# Basal-plane product of resistivity and mean free path, volume per atom and basal-plane Drude plasma energy for a set of crystals of space group P6/mmm

We report calculated basal-plane product of resistivity and mean free path, volume per atom and basal-plane Drude plasma energy for 9 crystals of space group P6/mmm. Calculations used r2SCAN in VASP.

| crystal | basal-plane product of resistivity and mean free path (×10⁻¹⁶ Ω m²) | volume per atom (Å³) | basal-plane Drude plasma energy (eV) |
|---|---|---|---|
| TaC2 | 4.75 | 9.19 | 10.100 |
| ZrP2 | 6.05 | 16.36 | 8.910 |
| ZrC2 | 6.42 | 9.85 | 8.816 |
| NbP2 | 6.48 | 14.75 | 8.639 |
| SrSi2 | 8.20 | 22.69 | 6.865 |
| Al2Mo | 10.40 | 14.97 | 5.024 |
| LaRu2 | 10.47 | 22.78 | 4.848 |
| LaPd2 | 13.44 | 22.61 | 4.320 |
| SrGa2 | 17.17 | 25.64 | 4.354 |

Among the listed crystals, volume per atom is largest for SrGa2 (25.64 Å³) and smallest for TaC2 (9.19 Å³). A larger volume per atom is mostly accompanied by a larger basal-plane product of resistivity and mean free path. For ZrP2 and NbP2 the trend does not hold: ZrP2 has the larger volume per atom (16.36 Å³, 14.75 Å³ for NbP2), and its basal-plane product of resistivity and mean free path of 6.05 ×10⁻¹⁶ Ω m² is smaller than the 6.48 ×10⁻¹⁶ Ω m² of NbP2.